This report covers 14 crystals of four elements. Their density, band gap, effective electron mass and effective hole mass were obtained from r2SCAN calculations carried out with VASP.

```
crystal	structure	density (g/cm³)	band gap (eV)	electron mass (mₑ)	hole mass (mₑ)
Zn4Te2SeS	Cm	5.26	1.38	0.16	0.33
LaCuSeO	P4/nmm	6.82	1.87	0.57	0.68
Cd4Hg2SeS5	P3m1	5.74	0.32	0.07	0.19
MgZrAlIr	F-43m	8.40	1.15	1.25	0.60
MgZnCd2Se4	Imm2	4.92	1.55	0.13	0.33
YScAl2O6	Imm2	4.80	4.34	1.44	1.17
MgCd2Se2S	P2_1	4.54	1.99	0.17	0.45
LuScNb2O8	P2	6.14	4.01	2.08	2.32
GaIn5As3P3	P3m1	5.09	0.37	0.05	0.11
HfTi2SiO8	C2/m	5.85	2.20	1.16	2.30
ZnSiAsP	Cc	4.12	1.43	0.35	0.24
Mg4SiSnO8	P3m1	3.93	3.69	0.45	3.63
MgGeAsP	P-4	3.62	1.58	0.66	0.25
Ca8BiSb3O2	Amm2	4.24	1.26	0.24	0.28
```

Knowing the density of a crystal in this table tells you little about its effective hole mass.